Below are LDA results for 9 crystals that contain potassium. The calculations were run in GPAW and give the effective electron mass, effective hole mass and minimum direct gap of each crystal. Structural relaxation was done separately, using r2SCAN.

```
crystal,electron mass (mₑ),hole mass (mₑ),minimum direct gap (eV)
K2NaRhF6 (Fm-3m),1.77,5.8,1.8
RbKS3 (Cmc2_1),0.60,2.7,1.3
K2SrC2O6 (R-3m),0.68,2.5,3.7
K3InF6 (Fm-3m),0.57,2.0,5.2
K2TeCl6 (P2_1/c),1.00,1.9,2.8
KHf2BiO6 (I-42m),0.47,1.5,2.4
K2IBr (P4/mmm),0.34,1.2,3.7
RbKTe3 (Cmc2_1),0.52,0.8,0.6
K6ZnTe4 (P6_3mc),0.24,0.7,1.4
```

Sorting by effective hole mass roughly sorts the crystals by effective electron mass as well. Where the effective hole mass is larger, the effective electron mass is usually larger. An example against the trend is RbKS3. Its effective hole mass of 2.7 mₑ exceeds the 1.9 mₑ of K2TeCl6. Its effective electron mass of 0.60 mₑ is nonetheless smaller than that of K2TeCl6, which is 1.00 mₑ. The effective electron mass of K2NaRhF6 is the largest in this set, at 1.77 mₑ. At the other end, K6ZnTe4 has an effective electron mass of 0.24 mₑ.